### Computed band gap, effective electron mass and mean nearest-neighbour distance for crystals of space group Pmmm that contain oxygen

The table lists the band gap, effective electron mass and mean nearest-neighbour distance of 8 crystals of space group Pmmm that contain oxygen, calculated with PBEsol in VASP. Unlike the other columns, the mean atomic mass came from the formula rather than from the calculations.

| crystal | band gap (eV) | electron mass (mₑ) | mean nearest-neighbour distance (Å) | mean atomic mass (u) |
|---|---|---|---|---|
| HfTiSi2O8 | 1.55 | 0.81 | 1.85 | 34.21 |
| ZrGeO4 | 1.02 | 0.29 | 1.97 | 37.98 |
| Hf2GeSnO8 | 1.90 | 0.36 | 1.97 | 56.36 |
| Zr2HfGeO8 | 1.40 | 0.37 | 2.01 | 46.80 |
| KZr2AlO6 | 2.14 | 0.61 | 2.02 | 34.45 |
| MgZnO2 | 2.08 | 0.27 | 2.11 | 30.42 |
| BaSrZrTiO6 | 2.27 | 0.58 | 2.16 | 46.00 |
| Sr5CdO6 | 2.18 | 0.40 | 2.50 | 53.88 |

The band gap was largest for BaSrZrTiO6, with 2.27 eV, and smallest for ZrGeO4, with 1.02 eV. Crystals with a larger mean nearest-neighbour distance mostly had a larger band gap as well. Against this, ZrGeO4 had a larger mean nearest-neighbour distance than HfTiSi2O8 (1.97 Å and 1.85 Å), while its band gap was smaller (1.02 eV and 1.55 eV).